## Crystals that contain tungsten, formation energy, density and volume per atom

I calculated the formation energy, density and volume per atom of 11 crystals that contain tungsten with LDA in VASP 6.6.1, and the table below lists the results. Unlike the other columns, the mean atomic mass needs no calculation, since the formula fixes it.

| crystal | structure | mean atomic mass (u) | formation energy (eV/atom) | density (g/cm³) | volume per atom (Å³) |
|---|---|---|---|---|---|
| HfWO5 | I4mm | 63.19 | -2.88 | 5.56 | 18.884 |
| WMoO6 | P4mm | 46.97 | -2.38 | 5.73 | 13.621 |
| Ti2WMoO8 | Cm | 41.96 | -2.85 | 5.90 | 11.810 |
| CrWMo6N8 | Pm | 57.72 | -0.81 | 10.12 | 9.476 |
| W3Sb7 | Im-3m | 140.38 | 0.13 | 10.82 | 21.536 |
| AlNiWMo | F-43m | 91.37 | -0.01 | 11.07 | 13.709 |
| HfW3Si5 | Cm | 96.71 | -0.31 | 11.09 | 14.477 |
| WSiSn | Cm | 110.21 | 0.08 | 11.34 | 16.132 |
| ZrV2W3 | Cmmm | 124.10 | 0.02 | 13.56 | 15.199 |
| NiW3 | Fm-3m | 152.55 | 0.26 | 17.68 | 14.325 |
| Pt4W | I4/m | 192.83 | -0.29 | 21.63 | 14.802 |

There is a tendency for the mean atomic mass to be higher in crystals whose formation energy is higher, but it does not hold for every pair. An exception I find is WSiSn, whose formation energy (0.08 eV/atom) is higher than that of Pt4W (-0.29 eV/atom) while its mean atomic mass (110.21 u) is lower than that of Pt4W (192.83 u). I see the same kind of exception for WMoO6 and HfWO5. With -2.38 eV/atom, WMoO6 has a higher formation energy than HfWO5 with -2.88 eV/atom, but its mean atomic mass of 46.97 u is lower than the 63.19 u of HfWO5. I get a mean formation energy of -2.70 eV/atom for the 3 crystals that contain oxygen and -0.12 eV/atom for the remaining ones. The highest formation energy here belongs to NiW3, at 0.26 eV/atom. At the other end is HfWO5, with -2.88 eV/atom. With LDA, volumes usually come out slightly smaller than measured, which makes the densities slightly too high.